Calculated volume per atom and Fermi velocity for crystals that contain carbon

For 17 crystals that contain carbon, the table gives the volume per atom and Fermi velocity calculated with r2SCAN in VASP 6.6.1.

```json
[
  {"crystal": "TiVCN", "structure": "R3m", "volume per atom (Å³)": 9.3, "mean Fermi velocity (×10⁵ m/s)": 4.396},
  {"crystal": "VWCN", "structure": "R3m", "volume per atom (Å³)": 9.8, "mean Fermi velocity (×10⁵ m/s)": 4.649},
  {"crystal": "ZrC2", "structure": "P6/mmm", "volume per atom (Å³)": 9.8, "mean Fermi velocity (×10⁵ m/s)": 8.630},
  {"crystal": "TaVCN", "structure": "P3m1", "volume per atom (Å³)": 10.1, "mean Fermi velocity (×10⁵ m/s)": 3.178},
  {"crystal": "TaVC2", "structure": "P4/mmm", "volume per atom (Å³)": 10.2, "mean Fermi velocity (×10⁵ m/s)": 5.336},
  {"crystal": "Ti2CN", "structure": "Pmm2", "volume per atom (Å³)": 10.3, "mean Fermi velocity (×10⁵ m/s)": 2.518},
  {"crystal": "GeC", "structure": "rock salt", "volume per atom (Å³)": 10.3, "mean Fermi velocity (×10⁵ m/s)": 7.159},
  {"crystal": "TaRuCN", "structure": "P4/mmm", "volume per atom (Å³)": 10.5, "mean Fermi velocity (×10⁵ m/s)": 3.896},
  {"crystal": "NbVBC", "structure": "R3m", "volume per atom (Å³)": 10.6, "mean Fermi velocity (×10⁵ m/s)": 3.844},
  {"crystal": "TaWCN", "structure": "P3m1", "volume per atom (Å³)": 10.7, "mean Fermi velocity (×10⁵ m/s)": 4.449},
  {"crystal": "HfWC2", "structure": "R-3m", "volume per atom (Å³)": 11.2, "mean Fermi velocity (×10⁵ m/s)": 6.419},
  {"crystal": "AlC", "structure": "P6_3/mmc", "volume per atom (Å³)": 11.3, "mean Fermi velocity (×10⁵ m/s)": 5.028},
  {"crystal": "Mo2C", "structure": "CdI2 type", "volume per atom (Å³)": 12.5, "mean Fermi velocity (×10⁵ m/s)": 6.504},
  {"crystal": "W2C", "structure": "CdI2 type", "volume per atom (Å³)": 12.5, "mean Fermi velocity (×10⁵ m/s)": 7.127},
  {"crystal": "AlW2C", "structure": "R-3m", "volume per atom (Å³)": 13.2, "mean Fermi velocity (×10⁵ m/s)": 3.783},
  {"crystal": "Sc2C", "structure": "CdI2 type", "volume per atom (Å³)": 18.1, "mean Fermi velocity (×10⁵ m/s)": 2.221},
  {"crystal": "TiGeSnC", "structure": "P3m1", "volume per atom (Å³)": 18.6, "mean Fermi velocity (×10⁵ m/s)": 2.815}
]
```

Of all entries, ZrC2 has the highest Fermi velocity, at 8.630 ×10⁵ m/s, and Sc2C the lowest, at 2.221 ×10⁵ m/s. For this set of crystals, Fermi velocity and volume per atom vary without any clear connection. Fermi velocity averages 3.243 ×10⁵ m/s among the 3 crystals that contain titanium and 5.159 ×10⁵ m/s among the others.